### Point defects in crystals that contain platinum: change in volume per atom and distance to the site's neighbours

The rows hold 8 point defects in crystals that contain platinum. Their change in volume per atom and distance to the site's neighbours are calculated values, obtained with EAM in LAMMPS.

\begin{tabular}{lrrrr}
\hline
crystal & crystal structure & defect & change in volume (\%) & mean distance to neighbours (Å) \\
\hline
AuPt7 & Fm-3m & Ag-doped, cell of 32 atoms & 0.014 & 2.805 \\
Ni2Pt & P-3m1 & 25\% Al & 7.523 & 2.709 \\
Pd2Pt3 & C2/m & Ni-doped, cell of 30 atoms & -0.802 & 2.710 \\
Fe4Ni7Pt5 & P-4m2 & 10\% Ag & 1.210 & 2.591 \\
Al4NiPt & I422 & 12.5\% Ag & 1.757 & 2.772 \\
Ti2PdPt9 & P4/mmm & Ni-doped, cell of 24 atoms & -1.275 & 2.750 \\
Ni3Pt & R-3m & 4.17\% Pd & 1.113 & 2.562 \\
CoNiPt & P3m1 & 11.1\% Cu & 0.189 & 2.583 \\
\hline
\end{tabular}

The distance to the site's neighbours ranges from 2.562 Å for Ni3Pt with 4.17% Pd to 2.805 Å for Ag-doped AuPt7. The distance to the site's neighbours does not follow the change in volume per atom in any clear way. The 5 crystals that contain nickel have a mean distance to the site's neighbours of 2.643 Å. The others average 2.755 Å.